**Results for crystals of two elements: shortest interatomic distances**

Listed are 6 crystals of two elements with their shortest interatomic distances, as calculated in the unnamed plane-wave code with PBE+D3(BJ). The mean atomic mass came from the formula, not from the calculations.

| crystal | mean atomic mass (u) | shortest distance (Å) |
|---|---|---|
| InBi (P4/nmm) | 161.90 | 3.147 |
| Hf2C (P4/nmm) | 123.00 | 2.448 |
| V2Se3 (tetradymite) | 67.76 | 2.455 |
| ZnCl2 (P4_2/nmc) | 45.43 | 2.289 |
| GaSe (R3m) | 74.35 | 2.444 |
| BeBr2 (CdCl2 type) | 56.27 | 2.422 |

The shortest interatomic distance ranged from 2.289 Å for ZnCl2 to 3.147 Å for InBi. In most pairs of crystals, the one with the larger shortest interatomic distance also had the higher mean atomic mass. Against this tendency, V2Se3 had a larger shortest interatomic distance than Hf2C (2.455 Å and 2.448 Å) but a lower mean atomic mass (67.76 u and 123.00 u).